Calculated maximum atomic spin moment and maximum gap near the Fermi level of point defects in crystals that contain nitrogen

The table below lists the maximum atomic spin moment and maximum gap near the Fermi level of 15 point defects in crystals that contain nitrogen, calculated with r2SCAN in the unnamed code. Before these calculations, the structures had been relaxed with a different method, PBEsol.

| crystal | crystal structure | defect | max. spin moment of an atom (μB) | max. gap near the Fermi level (eV) |
|---|---|---|---|---|
| SiGeN2O | P2_1 | B-doped, cell of 30 atoms | 0.29 | 3.86 |
| AlN | wurtzite | 6.25% C | 0.37 | 3.62 |
| Si2GeN4 | P2_1/m | Si vacancy (site 2 of 2), cell of 41 atoms | 0.68 | 2.90 |
| Si3N4 | I-43d | N interstitial, cell of 57 atoms | 0.25 | 2.66 |
| Al2GaN3 | Cmc2_1 | Al vacancy (site 1 of 2), cell of 47 atoms | 0.49 | 2.49 |
| Al3Ga2InN6 | Cm | Zn-doped, cell of 48 atoms | 0.24 | 2.31 |
| MgGa2GeN4 | I-4 | Mg-on-Ge antisite, cell of 32 atoms | 0.29 | 2.17 |
| ScAl3Ga2N6 | Cm | Al vacancy (site 1 of 3), cell of 35 atoms | 0.58 | 2.14 |
| Ca4GeN4 | P2_1/c | Al-doped, cell of 36 atoms | 0.19 | 1.66 |
| SiGe5N8 | Cc | Ge vacancy (site 5 of 5), cell of 27 atoms | 0.70 | 1.52 |
| MgScGaSnN4 | Pm | C-doped, +3.6% biaxial strain in the (100) plane, cell of 32 atoms | 0.44 | 0.98 |
| ZrHf2Si3N8 | P1 | N vacancy (site 1 of 8), cell of 27 atoms | 0.06 | 0.71 |
| Lu3InN4 | C2/m | N interstitial, cell of 33 atoms | 0.18 | 0.66 |
| Ga3In2AsN4 | P1 | Be-doped, cell of 30 atoms | 0.19 | 0.45 |
| Ga2InN3 | Cm | Ga vacancy (site 1 of 4), cell of 23 atoms | 0.59 | 0.21 |

Sorting by maximum atomic spin moment does not sort the crystals by maximum gap near the Fermi level in any clear way, so the two seem unrelated in this table.